Calculations with VASP at the AM05 level have now been completed for 7 crystals of space group R3m, and the table gives their maximum zone-centre phonon frequency without LO shift and lattice parameter a.

| crystal | max. phonon at Γ, no LO shift (cm⁻¹) | a (Å) |
|---|---|---|
| CdPbTeSe | 128.49 | 4.30 |
| GeSe | 134.61 | 3.92 |
| GeS | 172.54 | 3.76 |
| InTlSeS | 222.76 | 3.94 |
| GaTlSeS | 246.71 | 3.72 |
| CuAgCl2 | 253.83 | 3.86 |
| Al2SbP | 412.46 | 4.11 |

As far as this table goes, knowing the maximum zone-centre phonon frequency without LO shift says little about the lattice parameter a. The 4 crystals that contain selenium have a mean maximum zone-centre phonon frequency without LO shift of 183.14 cm⁻¹, and the others one of 279.61 cm⁻¹. For maximum zone-centre phonon frequency without LO shift, the range runs from 128.49 cm⁻¹ for CdPbTeSe up to 412.46 cm⁻¹ for Al2SbP.